Computed elastic constant C33 and formation energy of crystals of space group P312

For 7 crystals of space group P312, the table gives the elastic constant C33 and formation energy that the unnamed code yields at the HSE06 level.

| crystal | C33 (GPa) | formation energy (eV/atom) |
|---|---|---|
| TiAl10W | 237.7 | -0.197 |
| SrMnWO6 | 122.9 | -2.300 |
| SrMnSO6 | 173.9 | -1.737 |
| NbAl10W | 272.6 | -0.231 |
| Al10WMo | 303.8 | -0.230 |
| SrMnTeO6 | 128.2 | -1.828 |
| TaAl10W | 277.4 | -0.205 |

Where the elastic constant C33 is higher, the formation energy is usually higher too. One exception involves Al10WMo and TiAl10W. The elastic constant C33 of Al10WMo is higher (303.8 GPa against 237.7 GPa), but its formation energy is lower (-0.230 eV/atom against -0.197 eV/atom). The formation energy reaches its maximum for TiAl10W (-0.197 eV/atom) and its minimum for SrMnWO6 (-2.300 eV/atom). The 3 crystals that contain oxygen have a mean formation energy of -1.955 eV/atom, the others one of -0.216 eV/atom.